The table lists the change in volume per atom and distance to the site's neighbours of 12 point defects in crystals that contain tin, calculated with r2SCAN in VASP.

```
crystal      crystal structure                      defect  change in volume (%)  mean distance to neighbours (Å)
SnSe                 rock salt                    12.5% Bi                  0.94                             3.02
CuAg5Sn2                    Pm                      25% Cd                 −1.27                             2.94
HfSnS4                    Imma  Bi-doped, cell of 24 atoms                  2.42                             2.72
Si3Sn2                    C2/m                    12.5% In                 −0.10                             2.64
Si2Ge3Sn5                  R3m                      20% Al                 −4.46                             2.55
Ba2SrSn3O9               P-3m1  Cl-doped, cell of 30 atoms                  6.18                             2.53
TiSn3Se4S4                  Cm                     12.5% P                  4.90                             2.35
Si4Ge3Sn2C3               P3m1  In-doped, cell of 36 atoms                 −0.43                             2.28
SnO2                    rutile                    12.5% Au                  0.81                             2.08
Mg2Sn3O8                P6_3mc  Zn-doped, cell of 26 atoms                 −0.03                             2.03
Si7SnC8                     Pm                     12.5% N                 −1.12                             1.91
Si3Sn3N8                    Pm  Ge-doped, cell of 28 atoms                  1.69                             1.89
```

In this table, the change in volume per atom and the distance to the site's neighbours vary largely independently of each other. Of the crystals in the table, Cl-doped Ba2SrSn3O9 has the largest change in volume per atom (6.18 %) and Si2Ge3Sn5 with 20% Al the smallest change in volume per atom (−4.46 %).